Computed minimum direct gap, electron affinity and ionisation energy: films with (11-20) faces that contain phosphorus

Each row of the table below is one of 12 films with (11-20) faces that contain phosphorus. The columns give the minimum direct gap, electron affinity and ionisation energy, which we calculated with PBE in GPAW 26.7.0. All structures had been relaxed with PBEsol before we ran the calculations described here.

```
crystal             crystal structure                    film  minimum direct gap (eV)  electron affinity (eV)  ionisation energy (eV)
RbTiPBr2(11-20)                 P-6m2                   8.4 Å                    0.162                     4.0                     4.2
InBP2(11-20)                      R3m                   5.4 Å                    0.461                     3.9                     4.1
GaInAsP(11-20)                    R3m                   6.1 Å                    0.596                     4.7                     5.1
Cd2Si2SbP3(11-20)                   –  8 Å, Sb at the surface                    0.597                     4.4                     4.8
Al4Ga2Sb3P3(11-20)                  –   9 Å, P at the surface                    0.665                     4.4                     5.0
Cd2Si2AsP3(11-20)                   –  8 Å, As at the surface                    0.691                     4.5                     5.0
In3SbP2(11-20)                   P3m1                   8.6 Å                    1.034                     3.9                     4.9
B3PN2(11-20)                     P3m1                   5.5 Å                    1.099                     4.0                     5.1
Ga2PN(11-20)                     P3m1                   7.0 Å                    1.159                     4.2                     5.3
AlInP2(11-20)                    P3m1                   8.0 Å                    1.960                     3.7                     5.5
Zn2PI(11-20)                      R3m                   6.0 Å                    2.106                     3.5                     5.6
Al2InP3(11-20)                   P3m1                   4.0 Å                    2.304                     3.6                     5.7
```

- Looking down the ionisation energy column, we found the largest value for Al2InP3(11-20) (5.7 eV) and the smallest for InBP2(11-20) (4.1 eV).
- When we sorted the crystals by ionisation energy, the minimum direct gap mostly rose along with it: where the ionisation energy was higher, the minimum direct gap was usually larger too.
- Not all crystals followed this. Compared with In3SbP2(11-20), GaInAsP(11-20) had a higher ionisation energy, 5.1 eV against 4.9 eV, and still a smaller minimum direct gap, 0.596 eV against 1.034 eV.
- It was also useful to average by group. For the 3 crystals that contain aluminium, the mean ionisation energy came to 5.4 eV, compared with 4.9 eV for the remaining crystals.